Listed below are the minimum direct gap and ionisation energy of 7 films with (001) faces. All values are calculated, with optB86b-vdW as the method and VASP as the program. All calculations start from structures that had previously been relaxed with r2SCAN.

| crystal | crystal structure | film | minimum direct gap (eV) | ionisation energy (eV) |
|---|---|---|---|---|
| Ta2O5(001) | C2/c | 5.4 Å | 2.81 | 7.664 |
| BiVO4(001) | I4_1/a | 8.7 Å | 2.05 | 7.344 |
| PbF2(001) | P4_12_12 | 10.0 Å | 4.08 | 6.530 |
| TiO2(001) | Pnma | 18.0 Å | 2.72 | 6.755 |
| SrWO4(001) | I4_1/a | 11.8 Å | 4.27 | 7.336 |
| TaInO4(001) | P2/c | 10.3 Å | 2.75 | 6.900 |
| BaO2(001) | I4/mmm | 13.5 Å | 2.42 | 4.581 |

Among all entries, the minimum direct gap is largest for SrWO4(001), with 4.27 eV, and smallest for BiVO4(001), with 2.05 eV. The values of minimum direct gap and ionisation energy do not appear to be related in any systematic way here.